The band gaps of 9 crystals of 5 elements were calculated with VASP at the PBE level and are collected in the table. Note on the columns: the mean atomic mass is taken from the formula, not calculated.

| crystal | structure | band gap (eV) | mean atomic mass (u) |
|---|---|---|---|
| Zn2GaCu5Ge2Se10 | P1 | 0.0 | 72.66 |
| Cu3AgPd4Pt2Ir2 | P1 | 0.0 | 124.90 |
| K2YZnC6N6 | Fm-3m | 0.0 | 24.29 |
| Cu3AgPd4Pt2Ir2 | Cm | 0.0 | 124.90 |
| Mg3Ga2GeSn2P8 | P1 | 0.1 | 48.14 |
| NaLaMnMoO6 | P1 | 0.8 | 40.88 |
| Na2MnAlC6N6 | Fm-3m | 1.6 | 17.75 |
| Ba3TaGa3Si2O14 | P321 | 3.7 | 47.06 |
| NaMgSO4F | C2/c | 5.6 | 20.29 |

Averaged over the 3 crystals that contain oxygen, the band gap is 3.4 eV. For the others it is 0.3 eV. Crystals with a larger band gap tend to have a lower mean atomic mass. The tendency does not hold for Mg3Ga2GeSn2P8 against K2YZnC6N6: the band gap is larger for Mg3Ga2GeSn2P8 (0.1 eV against 0.0 eV), whereas its mean atomic mass is higher (48.14 u against 24.29 u).

The band gaps here are from PBE, which usually underestimates them relative to measurement. Some of these crystals exist only on paper, and calculations of this sort do not show which of them can be made.